This table holds effective electron mass, minimum direct gap, lattice parameter c and effective hole mass for 11 crystals of space group I-42d that contain sulfur, all calculated in VASP at the r2SCAN level.

| crystal | electron mass (mₑ) | minimum direct gap (eV) | c (Å) | hole mass (mₑ) |
|---|---|---|---|---|
| MgHgS2 | 0.2 | 1.7 | 11.64 | 0.574 |
| InAgS2 | 0.1 | 0.8 | 11.33 | 0.357 |
| Ga2GeS | 0.1 | 1.1 | 11.33 | 0.254 |
| GaAuS2 | 0.1 | 0.3 | 10.60 | 0.194 |
| GaCuS2 | 0.2 | 1.3 | 10.51 | 0.464 |
| AgGaS2 | 0.2 | 1.5 | 10.40 | 0.531 |
| ZnBeS2 | 0.4 | 3.6 | 10.14 | 0.626 |
| NaInS2 | 0.3 | 2.5 | 10.07 | 0.722 |
| SnS2 | 0.4 | 2.4 | 9.89 | 0.682 |
| KGaS2 | 0.4 | 3.2 | 8.42 | 0.815 |
| B2CS | 0.4 | 1.6 | 8.20 | 0.326 |

As a rule, the effective electron mass is smaller in crystals whose lattice parameter c is larger. Compare MgHgS2 and GaAuS2: lattice parameter c is 11.64 Å and 10.60 Å, effective electron mass is 0.2 mₑ and 0.1 mₑ. So MgHgS2 has the larger lattice parameter c but the larger effective electron mass. Lattice parameter c is largest for MgHgS2, at 11.64 Å, and smallest for B2CS, at 8.20 Å.